# Point defects in crystals that contain rubidium, with calculated gap between filled and empty levels, outward shift of the neighbours and maximum shift of a host atom

For 9 point defects in crystals that contain rubidium, the gap between filled and empty levels, outward shift of the neighbours and maximum shift of a host atom given here were computed at the PBEsol level using Quantum ESPRESSO 7.5.

```
crystal     crystal structure                                                                 defect  gap between filled and empty levels (eV)  mean outward shift of neighbours (Å)  max. shift of a host atom (Å)
Rb2MnTe2                 Ibam                                           Mn vacancy, cell of 29 atoms                                      0.00                                   0.2                            0.4
CsRbO            half-Heusler  Rb vacancy, −0.5% biaxial strain in the (001) plane, cell of 23 atoms                                      0.00                                   0.1                            0.3
RbCdF3       cubic perovskite                                           Rb vacancy, cell of 39 atoms                                      0.00                                   0.2                            0.2
RbNiCl3              P6_3/mmc                                           Cl vacancy, cell of 29 atoms                                      0.26                                   0.1                            0.1
RbH                 rock salt                                            H vacancy, cell of 31 atoms                                      0.35                                   0.1                            0.1
RbAu                CsCl type                                           Au vacancy, cell of 31 atoms                                      0.00                                   0.1                            0.1
CsRbH2                   R-3m                                    Rb-on-Cs antisite, cell of 28 atoms                                      2.33                                  −0.1                            0.1
CsRbNaScF6              F-43m                                    Cs-on-Rb antisite, cell of 40 atoms                                      7.12                                   0.0                            0.0
RbBr                rock salt                                           Br vacancy, cell of 31 atoms                                      0.02                                   0.0                            0.0
```

- For the 3 entries that contain caesium, the gap between filled and empty levels averages 3.15 eV. The corresponding mean for the other entries is 0.10 eV.
- In general, the gap between filled and empty levels falls as the outward shift of the neighbours rises, though not in every case.
- The trend does not hold for the H vacancy in RbH and the Br vacancy in RbBr. Although the outward shift of the neighbours of the H vacancy in RbH is larger (0.1 Å compared with 0.0 Å), its gap between filled and empty levels of 0.35 eV is larger than the 0.02 eV of the Br vacancy in RbBr.